### Films that contain oxygen: ionisation energy and minimum direct gap

For 10 films that contain oxygen, the ionisation energy and minimum direct gap were calculated with vdW-DF2, using SIESTA 5.4.2. The values are given in the table below. The geometries were taken from an earlier relaxation with PBEsol.

| crystal | crystal structure | film | ionisation energy (eV) | minimum direct gap (eV) |
|---|---|---|---|---|
| ZrHfO4(001) | P2_1/c | 10.7 Å | 6.699 | 3.415 |
| Ba3In2O6(101) | I4/mmm | 8.2 Å | 4.600 | 1.186 |
| In2O3(001) | C2/m | 6.6 Å | 6.895 | 0.940 |
| InGaZnO4(11-20) | R3m | 6.6 Å | 6.627 | 1.732 |
| KIO3(010) | P2_1/m | 6.4 Å | 6.664 | 3.935 |
| MgGeO3(001) | C2/c | 7.6 Å | 6.736 | 1.658 |
| MgSiO3(100) | – | 10 Å, Si at the surface | 6.784 | 3.204 |
| In2Ge2O7(110) | C2/m | 5.2 Å | 7.565 | 1.524 |
| LuVO4(001) | I4_1/a | 5.5 Å | 7.659 | 2.968 |
| Sc2O3(0001) | R-3c | 9.4 Å | 8.313 | 4.179 |

The values of the minimum direct gap and of the ionisation energy show no evident relation to each other in this table. In this set, the minimum direct gap is largest for Sc2O3(0001) and smallest for In2O3(001), with values of 4.179 eV and 0.940 eV. For the 4 crystals that contain indium, the mean minimum direct gap is 1.345 eV. For the remaining crystals it is 3.227 eV.